Calculation record: distance to the site's neighbours and maximum gap near the Fermi level of point defects in crystals that contain silicon

The table lists the calculated distance to the site's neighbours and maximum gap near the Fermi level of 7 point defects in crystals that contain silicon. All values were obtained with LDA in CP2K.

```
crystal	crystal structure	defect	mean distance to neighbours (Å)	max. gap near the Fermi level (eV)
SiC	P6_3mc	25% N	1.872	1.641
Si3Ge	Pmma	P-doped, cell of 32 atoms	2.322	0.208
Si7Ge3	Cm	P-doped, cell of 30 atoms	2.324	0.535
SiGe	P-3m1	6.25% Ga, −1.2% biaxial strain in the (0001) plane	2.369	0.222
CdSiP2	I-42d	10% Zn	2.376	1.250
ZnSiP2	I-42d	25% Sn	2.447	1.178
Si	Cmcm	Bi-doped, cell of 60 atoms	2.633	0.251
```

Ordering the crystals by distance to the site's neighbours gives no recognisable order in the maximum gap near the Fermi level. For SiGe with 6.25% Ga and CdSiP2 with 10% Zn, the distance to the site's neighbours nearly coincides (2.369 Å, 2.376 Å), while the maximum gap near the Fermi level separates them (0.222 eV, 1.250 eV).